# Densities of states near the Fermi level of crystals of three elements

The densities of states near the Fermi level tabulated here were calculated for 18 crystals of three elements. The calculations used LDA and were run in FLEUR MaX-R8.1. Note on method: the structures were relaxed with rev-vdW-DF2 ahead of, and independently of, the calculations reported here. The column for mean atomic mass follows from each formula alone and is independent of the calculations.

| crystal | structure | DOS within 0.2 eV of the Fermi level (states/eV per atom) | mean atomic mass (u) |
|---|---|---|---|
| InPbTe | R-3m | 0.226 | 149.9 |
| Tl2PbC2 | P-3m1 | 0.695 | 128.0 |
| MoSnTe4 | P-6m2 | 0.381 | 120.8 |
| HgBiS2 | P3m1 | 0.418 | 118.4 |
| GeBi2Se4 | R-3m | 0.442 | 115.2 |
| TaWSe4 | P-6m2 | 0.441 | 113.4 |
| ZrPt2Se6 | P-3m1 | 0.161 | 106.1 |
| TiW2Se6 | R-3 | 0.423 | 98.8 |
| NbRuSe4 | P-6m2 | 0.799 | 85.0 |
| NbCoSe4 | P-6m2 | 0.758 | 78.0 |
| GeSn4C3 | P3m1 | 0.241 | 72.9 |
| TaMoS4 | P-6m2 | 0.394 | 67.5 |
| Ni2SeS | P4mm | 1.177 | 57.1 |
| MnSnS3 | R3m | 0.466 | 54.0 |
| NaAl2As2 | R-3m | 0.194 | 45.4 |
| NaMg2As2 | R-3m | 0.326 | 44.3 |
| CuGeO2 | P4/nmm | 0.276 | 42.0 |
| LiFeH4 | Cmmm | 0.421 | 11.1 |

Within this set, knowing the density of states near the Fermi level of a crystal says little about its mean atomic mass. TiW2Se6 and LiFeH4 have almost the same density of states near the Fermi level (0.423 states/eV per atom and 0.421 states/eV per atom) but a clearly different mean atomic mass (98.8 u and 11.1 u).